**Crystals of two elements and their calculated band gap and effective electron mass**

This brief covers 10 crystals of two elements. Their band gap and effective electron mass, as listed in the table, were calculated with PBEsol+D3(BJ) in GPAW 26.7.0. The geometries were not optimised in these runs but taken from relaxations performed with r2SCAN+D3(BJ).

```
crystal  structure  band gap (eV)  electron mass (mₑ)
TeCl4     I4_1/amd            2.9                 1.6
TeBr4     I4_1/amd            2.3                 1.2
CdCl2         R-3m            3.4                 0.7
SiSe2         Ibam            1.6                 0.7
CdI2        P6_3mc            2.1                 0.4
TeBr2       rutile            0.7                 0.4
PbI2        P6_3mc            2.2                 0.3
SnSe2    CdI2 type            0.6                 0.3
Bi2Se3        R-3m            0.3                 0.1
InSe         P-6m2            0.3                 0.1
```

A mean effective electron mass of 1.1 mₑ is found for the 3 entries that contain tellurium, as against 0.4 mₑ for the others. As a rule, though not without exception, the crystals with a larger band gap also show a larger effective electron mass. The tendency does not hold for PbI2 compared with SiSe2. Although the band gap of PbI2 is larger, 2.2 eV as opposed to 1.6 eV, its effective electron mass of 0.3 mₑ is smaller than the 0.7 mₑ of SiSe2.